Calculations with MS2 in GPAW give the band gaps of the 9 crystals of four elements listed in the table below. The geometry of each crystal comes from an earlier relaxation with r2SCAN, which is a different method from the one used here. One column stands apart: the mean atomic mass is fixed by the formula and is not a result of the calculations.

| crystal | mean atomic mass (u) | band gap (eV) |
|---|---|---|
| TaNb2W3C5 (Cm) | 88.94 | 0.000 |
| Zr3Mo3C2N4 (P3m1) | 53.46 | 0.000 |
| TiTaNbC3 (Pm) | 59.63 | 0.000 |
| ZnAlCuSe3 (Cm) | 65.47 | 0.898 |
| AlGaAg2Se4 (I-4) | 78.54 | 1.161 |
| SiGeSn2O8 (Immm) | 38.84 | 1.936 |
| SrHfAl2O6 (I-42m) | 41.61 | 3.478 |
| ZnCdC2O6 (R-3) | 29.78 | 3.584 |
| YScTa2O8 (P2) | 51.98 | 4.462 |

The 4 crystals that contain oxygen have a mean band gap of 3.365 eV, the others one of 0.412 eV. On the whole, the band gap is smaller where the mean atomic mass is higher. This is a tendency, not a strict law. One departure from the rule is found in AlGaAg2Se4, whose mean atomic mass of 78.54 u is higher than the 53.46 u of Zr3Mo3C2N4, while its band gap of 1.161 eV is larger than the 0.000 eV of Zr3Mo3C2N4. The comparison of YScTa2O8 with SiGeSn2O8 likewise runs against the trend. The mean atomic mass of YScTa2O8 is higher (51.98 u versus 38.84 u), but its band gap of 4.462 eV is larger than the 1.936 eV of SiGeSn2O8.